We ran vdW-DF-cx calculations in SIESTA 5.4.2 for 8 crystals that contain vanadium, and the table gives their Fermi velocity, density and mean nearest-neighbour distance. The mean atomic mass is fixed by the chemical formula rather than computed.

| crystal | structure | mean Fermi velocity (×10⁵ m/s) | mean atomic mass (u) | density (g/cm³) | mean nearest-neighbour distance (Å) |
|---|---|---|---|---|---|
| VMn | CsCl type | 5.120 | 52.94 | 7.637 | 2.46 |
| VN | rock salt | 4.430 | 32.47 | 6.277 | 2.05 |
| TiVSi2 | Immm | 4.247 | 38.74 | 4.696 | 2.52 |
| TaV | Cmmm | 4.029 | 115.95 | 12.321 | 2.68 |
| VGa | P4/mmm | 3.978 | 60.33 | 7.274 | 2.64 |
| VS2 | CdI2 type | 3.252 | 38.35 | 3.847 | 2.35 |
| NbVC | P3m1 | 2.457 | 51.95 | 6.973 | 2.09 |
| V2MnNi | P4/mmm | 2.335 | 53.88 | 7.633 | 2.47 |

In most pairs, the crystal with the higher density also has the higher mean atomic mass. The tendency does not hold for VMn and VGa. The density of VMn is higher, at 7.637 g/cm³ against 7.274 g/cm³, but its mean atomic mass is lower: 52.94 u against 60.33 u. The lower density of VGa comes from its larger volume per atom: 13.77 Å³ for VGa and 11.51 Å³ for VMn. This outweighs the heavier atoms of VGa.